# A survey of volume per atom and lattice parameter b in crystals of space group Ibam

The table below lists the calculated volume per atom and lattice parameter b of 8 crystals of space group Ibam. All values were obtained with PET-OMAD-S in UPET 0.3.1.

```
crystal	volume per atom (Å³)	b (Å)
LiAg3O2	13.63	9.8031
Mg7GeN6	11.80	10.3840
ZnSiO3	13.91	10.8429
Li3AuS2	16.62	11.1673
K2GeAs2	30.27	13.2782
K2TiAs2	30.68	13.3029
K2PbAs2	34.79	13.3710
K2NaGaP2	25.01	14.4051
```

The lattice parameter b ranges from 9.8031 Å for LiAg3O2 to 14.4051 Å for K2NaGaP2. As a rule, though not without exceptions, the volume per atom rises with the lattice parameter b. One departure from the rule concerns K2NaGaP2 and K2TiAs2. Although K2NaGaP2 has the larger lattice parameter b (14.4051 Å, compared with 13.3029 Å), its volume per atom of 25.01 Å³ is smaller than the 30.68 Å³ of K2TiAs2. A mean lattice parameter b of 13.5893 Å is found for the 4 entries that contain potassium, compared with 10.5493 Å for the rest.